# Calculated distance to the site's neighbours, density of states near the Fermi level and change in volume per atom of point defects in crystals that contain platinum

The distance to the site's neighbours, density of states near the Fermi level and change in volume per atom of 11 point defects in crystals that contain platinum were obtained from PBEsol calculations performed with SIESTA and are collected in the table.

```
crystal      crystal structure                      defect  mean distance to neighbours (Å)  DOS within 0.4 eV of the Fermi level (states/eV per atom)  change in volume (%)
Pt                         fcc                    6.25% Ni                             2.73                                                       1.57                -1.562
Ni3Pt                     Cmmm                    16.7% Cu                             2.56                                                       1.41                 0.823
CaPt2              cubic Laves                      25% Au                             2.72                                                       0.50                 3.203
PtBiTe                   P2_13                     12.5% W                             2.53                                                       0.48                -1.111
PtBi2                     P31m                    16.7% Pb                             2.90                                                       0.44                -0.646
In2Pt             antifluorite  Sn-doped, cell of 24 atoms                             2.97                                                       0.38                 3.117
In3Pt2Sn                   R3m                    16.7% Ag                             2.76                                                       0.36                -1.825
Al3Cu3AgPt5               P2/m                      20% Au                             2.75                                                       0.28                 1.700
Ga3Pt2                   P-3m1                    11.1% Cd                             2.73                                                       0.26                 1.855
PtSi                      Pnma                    6.25% Al                             2.64                                                       0.23                 0.133
ZnPt                    P4/mmm                    12.5% Pd                             2.71                                                       0.21                -0.346
```

No clear relation between the change in volume per atom and the density of states near the Fermi level is apparent in this table. The change in volume per atom ranges from -1.825 % for In3Pt2Sn with 16.7% Ag to 3.203 % for CaPt2 with 25% Au.